Calculations with PBE in VASP 6.6.1 give the volume per atom and formation energy shown here. The set holds 10 crystals that contain nickel. The mean atomic mass is not a calculated result. It follows from the formula.

| crystal | mean atomic mass (u) | volume per atom (Å³) | formation energy (eV/atom) |
|---|---|---|---|
| Sm6Hf3NiW4 (P6_3/mmc) | 159.4 | 23.1 | 0.21 |
| Ni5Au3Pd2B2 (F-43m) | 93.2 | 12.7 | 0.11 |
| Co2NiAs (I-4) | 62.9 | 12.0 | -0.07 |
| Sr5Ni14B10 (Fmmm) | 47.2 | 12.1 | -0.18 |
| YMn2Ni3 (P6/mmm) | 62.5 | 14.9 | -0.18 |
| Hf3CrCo5Ni3 (R3m) | 88.2 | 13.2 | -0.29 |
| YCo6Ni6B6 (R-3m) | 45.2 | 9.9 | -0.38 |
| Tm2Al6NiSi4 (R-3m) | 51.6 | 18.7 | -0.40 |
| Sm2Al6NiGe4 (R-3m) | 62.4 | 20.0 | -0.47 |
| ErNiSi3 (Cmmm) | 62.0 | 16.1 | -0.68 |

At the top of the range is Sm6Hf3NiW4, with the highest formation energy: 0.21 eV/atom. At the bottom is ErNiSi3, with -0.68 eV/atom. Formation energy and mean atomic mass tend to move together. Where the formation energy is higher, the mean atomic mass is mostly higher. One exception is Sr5Ni14B10 compared with Sm2Al6NiGe4. The formation energy of Sr5Ni14B10 is higher (-0.18 eV/atom against -0.47 eV/atom). Its mean atomic mass, 47.2 u, is still lower than the 62.4 u of Sm2Al6NiGe4. Another case goes against the trend. Compare YCo6Ni6B6 with ErNiSi3. For formation energy, YCo6Ni6B6 leads with -0.38 eV/atom, while ErNiSi3 has -0.68 eV/atom. For mean atomic mass, the order does not follow: YCo6Ni6B6 has 45.2 u, ErNiSi3 has 62.0 u, so the value for YCo6Ni6B6 is lower.